**Density, density of states near the Fermi level, Fermi velocity and mean nearest-neighbour distance of elemental crystals**

The table lists density, density of states near the Fermi level, Fermi velocity and mean nearest-neighbour distance for 14 elemental crystals, calculated with TPSS in VASP 6.6.1.

| crystal | density (g/cm³) | DOS within 0.2 eV of the Fermi level (states/eV per atom) | mean Fermi velocity (×10⁵ m/s) | mean nearest-neighbour distance (Å) |
|---|---|---|---|---|
| Pd (P6_3/mmc) | 11.85 | 2.174 | 2.342 | 2.75 |
| Y (hcp) | 4.56 | 1.950 | 2.670 | 3.52 |
| Sr (bcc) | 2.71 | 1.332 | 2.747 | 4.12 |
| Ir (hcp) | 22.17 | 1.213 | 5.326 | 2.73 |
| Cr (bcc) | 7.73 | 0.671 | 5.459 | 2.44 |
| Pt (I4/mmm) | 20.90 | 1.145 | 6.414 | 2.74 |
| Ru (hcp) | 12.34 | 0.792 | 6.840 | 2.65 |
| K (bcc) | 0.85 | 0.783 | 8.016 | 4.64 |
| Li (bcc) | 0.56 | 0.472 | 8.568 | 2.99 |
| Cu (P6_3/mmc) | 9.23 | 0.303 | 9.920 | 2.52 |
| Sn (I4_1/amd) | 7.14 | 0.481 | 12.739 | 3.04 |
| Al (P6_3/mmc) | 2.77 | 0.399 | 13.030 | 2.83 |
| Au (I4/mmm) | 18.58 | 0.284 | 13.787 | 2.86 |
| S (Pm-3m) | 3.06 | 0.469 | 14.794 | 2.59 |

A lower Fermi velocity is mostly found in crystals whose density of states near the Fermi level is higher. Compare Ru and Cr: the density of states near the Fermi level is higher for Ru (0.792 states/eV per atom, against 0.671 states/eV per atom), but the Fermi velocity is higher (6.840 ×10⁵ m/s, against 5.459 ×10⁵ m/s). A further exception: S has a higher density of states near the Fermi level than Cu, 0.469 states/eV per atom against 0.303 states/eV per atom, but its Fermi velocity is higher, 14.794 ×10⁵ m/s against 9.920 ×10⁵ m/s. The Fermi velocity is highest for S, at 14.794 ×10⁵ m/s, and lowest for Pd, at 2.342 ×10⁵ m/s.